### Ionisation energy and band gap of films with (110) faces

The table lists ionisation energy and band gap for 8 films with (110) faces, calculated with LDA in VASP.

```
crystal	crystal structure	film	ionisation energy (eV)	band gap (eV)
YScAl2N4(110)	–	8 Å, Y at the surface	2.15	0.21
InSb(110)	zinc blende	9.1 Å	4.74	0.67
Zn2Ge2As3P(110)	–	8 Å, P at the surface	5.23	0.36
AlAs(110)	zinc blende	10.1 Å	5.52	0.72
Al2Ga3N5(110)	–	8 Å, Al at the surface	5.56	1.63
ZnSe(110)	zinc blende	11.8 Å	5.81	1.70
Cs2NaScF6(110)	Fm-3m	9.1 Å	8.05	6.01
ZrSiO4(110)	I4_1/amd	4.6 Å	8.07	3.93
```

Crystals with a higher ionisation energy mostly have a larger band gap. An exception: the ionisation energy of Zn2Ge2As3P(110) is higher than that of InSb(110) (5.23 eV against 4.74 eV), whereas its band gap is smaller (0.36 eV against 0.67 eV). The mean ionisation energy is 4.41 eV for the 3 crystals that contain aluminium and 6.38 eV for the remainder. The ionisation energy ranges from 2.15 eV for YScAl2N4(110) to 8.07 eV for ZrSiO4(110).